PBEsol+D4 calculations in VASP 6.6.1 give the volume per atom and density of the 7 crystals of space group P6_3/mmc listed here. The mean atomic mass is not a calculated result but follows from the formula.

```
crystal  volume per atom (Å³)  mean atomic mass (u)  density (g/cm³)
MoTe2                    23.4                 117.0             8.30
MoSe2                    19.1                  84.6             7.34
MoS2                     16.8                  53.4             5.27
Tc                       13.8                  97.0            11.65
Ni2Si                    10.4                  48.5             7.71
Ge                       22.4                  72.6             5.38
C                         5.6                  12.0             3.57
```

As a rule, where the volume per atom is larger, the mean atomic mass is higher too. Exceptions exist. For Ge, the volume per atom is 22.4 Å³ and the mean atomic mass 72.6 u, for Tc they are 13.8 Å³ and 97.0 u, so the volume per atom of Ge is larger while its mean atomic mass is lower. The series MoS2 16.8 Å³, MoSe2 19.1 Å³, MoTe2 23.4 Å³ replaces one element by the next in its group, and each step raises the volume per atom. Averaged over the 3 crystals that contain molybdenum, the volume per atom is 19.8 Å³, against 13.1 Å³ for the others. The volume per atom is largest for MoTe2 and smallest for C, at 23.4 Å³ and 5.6 Å³.